Density, lattice parameter a and band gap of crystals of space group I-42d

For 8 crystals of space group I-42d, the table gives density, lattice parameter a and band gap as calculated with r2SCAN+D3(BJ) in VASP 6.6.1.

| crystal | density (g/cm³) | a (Å) | band gap (eV) |
|---|---|---|---|
| MgSiN2 | 3.202 | 4.5752 | 4.1 |
| Si2SnC | 4.628 | 5.2334 | 0.3 |
| SiS2 | 2.371 | 5.4418 | 3.4 |
| GeS2 | 3.244 | 5.5417 | 2.9 |
| SnS2 | 3.736 | 5.6225 | 2.2 |
| CdSnAs2 | 5.663 | 6.1112 | 0.0 |
| AlAuTe2 | 6.751 | 6.2243 | 0.8 |
| MgCdTe2 | 4.804 | 6.4650 | 2.2 |

The band gap ranges from 0.0 eV for CdSnAs2 to 4.1 eV for MgSiN2. Crystals with a higher density mostly have a smaller band gap. Against this tendency, MgSiN2 has a higher density than SiS2 (3.202 g/cm³ against 2.371 g/cm³) and yet a larger band gap (4.1 eV against 3.4 eV). The mean band gap is 0.8 eV among the 3 crystals that contain tin and 2.7 eV among the rest. The series SiS2 3.4 eV, GeS2 2.9 eV, SnS2 2.2 eV replaces one element by the next in its group, and each step lowers the band gap.